## Results for crystals that contain arsenic: bulk modulus, mean nearest-neighbour distance and elastic constant C11

Listed below are the bulk modulus, mean nearest-neighbour distance and elastic constant C11 of 13 crystals that contain arsenic, as calculated with PET-OMAD-S+D3(BJ) in UPET.

```
crystal         structure  bulk modulus (GPa)  mean nearest-neighbour distance (Å)  C11 (GPa)
SrCaAsBr           P4/mmm                  39                               2.9933      66.11
Ca3Ag3Sb2As         P-62m                  67                               2.8193     113.25
NaLi2As           Heusler                  40                               2.6883      70.55
InAs          zinc blende                  58                               2.6107      78.67
In4SbAs2P           P-42m                  57                               2.5946      77.59
ZrRhAs       half-Heusler                 181                               2.5891     246.38
HfRhAs       half-Heusler                 176                               2.5806     233.74
AlIn4As5              R3m                  62                               2.5530     102.49
TiRhAs       half-Heusler                 167                               2.4981     216.66
AlGa2In3As6         P-4m2                  64                               2.4865     110.15
GaAlAs2             P-4m2                  71                               2.4310     128.96
Al2BSb2As           I-4m2                  72                               2.3780     118.91
BAs           zinc blende                 140                               2.0525     251.58
```

In most cases, the crystal with the higher elastic constant C11 also has the higher bulk modulus. This does not hold for BAs and HfRhAs. The elastic constant C11 of BAs is higher (251.58 GPa against 233.74 GPa), but its bulk modulus of 140 GPa is lower than the 176 GPa of HfRhAs.

Along TiRhAs 216.66 GPa, ZrRhAs 246.38 GPa, HfRhAs 233.74 GPa, where one element is replaced by the next one down its group, the elastic constant C11 does not follow a single direction. BAs has the highest elastic constant C11 of all entries (251.58 GPa), while SrCaAsBr has the lowest (66.11 GPa).